Effective hole mass, effective electron mass and band gap of crystals that contain tin

For 13 crystals that contain tin, we calculated the effective hole mass, effective electron mass and band gap using PBEsol as implemented in Quantum ESPRESSO 7.5, and the results are collected here. The geometries used here come from earlier relaxations with PBE.

| crystal | structure | hole mass (mₑ) | electron mass (mₑ) | band gap (eV) |
|---|---|---|---|---|
| Cd2GeSnO6 | R3 | 2.018 | 0.135 | 0.529 |
| SiSn3O8 | R-3 | 2.861 | 0.149 | 0.925 |
| GeSnO4 | Cmmm | 1.392 | 0.162 | 0.581 |
| Si2SnC3 | P3m1 | 0.482 | 0.311 | 0.680 |
| SiSnC2 | P3m1 | 0.456 | 0.365 | 1.171 |
| HfSi2SnO8 | I-4m2 | 2.304 | 0.409 | 2.554 |
| BaSrSnPbO6 | P3m1 | 2.412 | 0.444 | 1.566 |
| Hf2SiSnO8 | I-4m2 | 3.506 | 0.535 | 3.301 |
| TiSn3S8 | R-3m | 0.935 | 0.634 | 0.475 |
| Si2GeSnO8 | C2 | 3.518 | 0.638 | 3.284 |
| ZrHf2SnO8 | I-42m | 1.557 | 0.850 | 3.518 |
| SrTi2SnO6 | P4mm | 0.673 | 0.879 | 1.181 |
| BaSnF4 | P2_1 | 3.088 | 0.960 | 3.943 |

The effective electron mass and the band gap broadly rise together: where the effective electron mass is larger, the band gap is mostly larger. Compare TiSn3S8 and SiSn3O8: the effective electron mass is larger for TiSn3S8 (0.634 mₑ against 0.149 mₑ), while the band gap of TiSn3S8 is smaller (0.475 eV against 0.925 eV).

We see the same departure for SrTi2SnO6 compared with Hf2SiSnO8. The effective electron mass is larger for SrTi2SnO6 (0.879 mₑ against 0.535 mₑ), yet the band gap is smaller for SrTi2SnO6 (1.181 eV against 3.301 eV). The effective electron mass hardly separates TiSn3S8 (0.634 mₑ) from Si2GeSnO8 (0.638 mₑ), whereas the band gap does (0.475 eV versus 3.284 eV).